Listed are 8 oxygen interstitials with their gap between filled and empty levels and maximum shift of a host atom, all calculated with rVV10 as implemented in the unnamed code.

```
crystal     crystal structure                            defect  gap between filled and empty levels (eV)  max. shift of a host atom (Å)
AlGa2Te3                 C2/m  O interstitial, cell of 37 atoms                                      0.91                            0.5
AlB5N6                     Cm  O interstitial, cell of 37 atoms                                      1.72                            0.8
Mo2SBr2                  Cmcm  O interstitial, cell of 31 atoms                                      0.57                            1.1
WMoTeSe3                   Cm  O interstitial, cell of 25 atoms                                      0.30                            1.2
GeBi3SbTe7               P3m1  O interstitial, cell of 37 atoms                                      0.41                            0.5
ScGe2SbTe5               P3m1  O interstitial, cell of 37 atoms                                      0.46                            0.6
C                        Fmmm  O interstitial, cell of 49 atoms                                      0.00                            0.2
Ag2ReCl6                  R-3  O interstitial, cell of 37 atoms                                      0.04                            1.2
```

The maximum shift of a host atom and the gap between filled and empty levels show no clear relation in this table.